Here we give the minimum direct gaps for 16 crystals of space group R3m. These are calculated values, obtained with LDA in FLEUR MaX-R8.1. The atomic positions and cell shapes had already been relaxed with PBE+D3(BJ), not with the method used for these calculations. The mean atomic mass is not a calculated result. It follows directly from the chemical formula.

```
crystal	mean atomic mass (u)	minimum direct gap (eV)
As2Te2Se	96.80	0.16
Sb2Te2Se	115.54	0.19
Ga2TeSe	86.50	0.20
Bi2Te2Se	150.43	0.29
InBi3Se3S3	107.49	0.34
InBiTeSe2	121.87	0.42
Sb2Te2S	106.16	0.45
InBiSe3	112.14	0.73
ScSbSe3	80.73	0.74
LuAgNF	78.96	0.76
InSbS3	66.55	0.77
MoSe2	84.63	1.54
WSe2	113.93	1.66
YAlO3	32.78	2.07
CaMgPI	55.56	2.25
Be2PI	43.97	2.27
```

As2Te2Se and Be2PI mark the lower and upper limits of the minimum direct gap, with 0.16 eV and 2.27 eV respectively. There is a general trend for the mean atomic mass to fall as the minimum direct gap rises, although it does not hold for every crystal. The trend has exceptions. InBiTeSe2 has a larger minimum direct gap than As2Te2Se (0.42 eV against 0.16 eV), yet its mean atomic mass, 121.87 u, is higher than that of As2Te2Se, 96.80 u. The minimum direct gap grows steadily as we move down the group in As2Te2Se 0.16 eV, Sb2Te2Se 0.19 eV, Bi2Te2Se 0.29 eV. Mean minimum direct gap: 0.28 eV for the 6 crystals that contain tellurium, 1.31 eV for all others.